### Germanium-doped crystals that contain silicon: distance to the site's neighbours, change in volume per atom and substitution energy

The table below lists distance to the site's neighbours, change in volume per atom and substitution energy for 11 germanium-doped crystals that contain silicon. All values are calculated, using MACE-MPA-0 in MACE.

| crystal | crystal structure | defect | mean distance to neighbours (Å) | change in volume (%) | substitution energy (eV) |
|---|---|---|---|---|---|
| CaPd2Si2 | I4/mmm | Ge-doped, cell of 25 atoms | 2.529 | 0.71 | 0.13 |
| LaRhSi | P2_13 | Ge-doped, cell of 24 atoms | 2.433 | 0.54 | 0.31 |
| MgCu2SiSe4 | Pmn2_1 | Ge-doped, cell of 32 atoms | 2.422 | 0.87 | 0.39 |
| Co3NiSi8 | Pm-3m | Ge-doped, cell of 24 atoms | 2.373 | 1.06 | 0.63 |
| CoSi2 | I4/mmm | Ge-doped, +1% biaxial strain in the (001) plane, cell of 24 atoms | 2.363 | 0.85 | 0.68 |
| CoNi3Si4 | R3 | Ge-doped, cell of 32 atoms | 2.597 | 1.01 | 0.72 |
| ZnGa2SiAs4 | I-42m | Ge-doped, cell of 40 atoms | 2.496 | -0.22 | 0.79 |
| W2Mo3Si3 | Ibam | Ge-doped, cell of 32 atoms | 2.595 | 0.53 | 1.15 |
| SrSiO3 | cubic perovskite | Ge-doped, cell of 40 atoms | 1.921 | 1.61 | 2.67 |
| Si3SnO8 | C2/m | Ge-doped, cell of 36 atoms | 1.906 | 1.50 | 2.95 |
| MgZnSi2O6 | R3 | Ge-doped, cell of 40 atoms | 1.911 | 1.38 | 2.96 |

For change in volume per atom, Ge-doped SrSiO3 is at the top with 1.61 %. Ge-doped ZnGa2SiAs4 is at the bottom with -0.22 %. Change in volume per atom and distance to the site's neighbours tend to go opposite ways. Where the change in volume per atom is larger, the distance to the site's neighbours is usually smaller.

It doesn't hold for every pair. Ge-doped CoNi3Si4 has a change in volume per atom of 1.01 % and Ge-doped LaRhSi one of 0.54 %. Still, the distance to the site's neighbours of Ge-doped CoNi3Si4 (2.597 Å) is larger than that of Ge-doped LaRhSi (2.433 Å). I split the table. The 3 crystals that contain oxygen average 1.50 % in change in volume per atom. The remaining ones average 0.67 %.

The energies are for neutral defects, with atoms exchanged with the pure elements.